### Formation energy, minimum direct gap and effective hole mass across crystals of four elements

For 11 crystals of four elements, I give the formation energy, minimum direct gap and effective hole mass below. These are calculated values, obtained with PBEsol as implemented in GPAW. I took the mean atomic mass from the formula, not from the calculations.

```
crystal     structure  formation energy (eV/atom)  minimum direct gap (eV)  mean atomic mass (u)  hole mass (mₑ)
AlGa4SbAs4         Cm                       -0.28                      0.4                  72.7            0.09
MgZn5Te3S3       P3m1                       -0.65                      0.4                  69.2            0.25
BeCdSeS          Pmm2                       -0.70                      1.5                  58.1            0.34
Mg4TeSeS2        P3m1                       -1.19                      1.4                  46.0            0.47
Cs2CdPbBr6      Fm-3m                       -1.40                      2.5                 106.5            0.51
MgZn4CdO6        P3m1                       -1.56                      0.3                  41.2            0.56
ScInC3N6           Cm                       -0.29                      1.9                  25.4            1.38
LaZn2SbO6         R-3                       -2.01                      2.8                  48.7            1.56
BaHf2PbO6        Amm2                       -2.98                      3.9                  79.8            1.58
AlGaTeS2         Pmm2                       -0.71                      2.3                  57.7            1.69
BaSrAs4O12       P2/m                       -1.82                      3.5                  39.8            2.41
```

For formation energy, the range runs from -2.98 eV/atom for BaHf2PbO6 up to -0.28 eV/atom for AlGa4SbAs4. As a rule, the effective hole mass is smaller where the formation energy is higher, with some exceptions. ScInC3N6 and Mg4TeSeS2 do not fit the tendency. With -0.29 eV/atom against -1.19 eV/atom, ScInC3N6 has the higher formation energy, while its effective hole mass of 1.38 mₑ is larger than the 0.47 mₑ of Mg4TeSeS2. The formation energy hardly differs between BeCdSeS (-0.70 eV/atom) and AlGaTeS2 (-0.71 eV/atom), while the effective hole mass does, at 0.34 mₑ against 1.69 mₑ.